Using VASP at the PBEsol level, I obtained the lattice parameter a, Young's modulus and elastic constant C12 of 16 crystals with the rock-salt structure, as listed below.

| crystal | a (Å) | Young's modulus (GPa) | C12 (GPa) |
|---|---|---|---|
| BN | 3.48 | 800 | 313.1 |
| GaN | 4.22 | 377 | 170.0 |
| ThN | 5.13 | 242 | 106.5 |
| ScN | 4.47 | 395 | 106.5 |
| VB | 4.25 | 379 | 76.5 |
| PbO | 5.15 | 104 | 61.1 |
| GaTe | 5.81 | 61 | 31.0 |
| LaP | 5.98 | 116 | 26.7 |
| MgTe | 5.91 | 82 | 25.3 |
| GdP | 5.65 | 142 | 23.1 |
| ScTe | 5.81 | 82 | 17.5 |
| GdS | 5.52 | 136 | 17.3 |
| CaTe | 6.30 | 63 | 13.9 |
| LiI | 5.90 | 37 | 12.7 |
| SrTe | 6.61 | 54 | 10.4 |
| TlCl | 6.33 | 21 | 9.6 |

The lattice parameter a and the elastic constant C12 tend to move in opposite directions: where the lattice parameter a is larger, the elastic constant C12 is mostly lower. I note an exception in LaP and GdS: LaP has the larger lattice parameter a (5.98 Å, against 5.52 Å for GdS), while its elastic constant C12 of 26.7 GPa is higher than the 17.3 GPa of GdS. Comparing MgTe with ScTe gives another exception: although MgTe has the larger lattice parameter a, 5.91 Å against 5.81 Å, its elastic constant C12 (25.3 GPa) is higher than that of ScTe (17.5 GPa). I find the highest elastic constant C12 for BN (313.1 GPa) and the lowest for TlCl (9.6 GPa).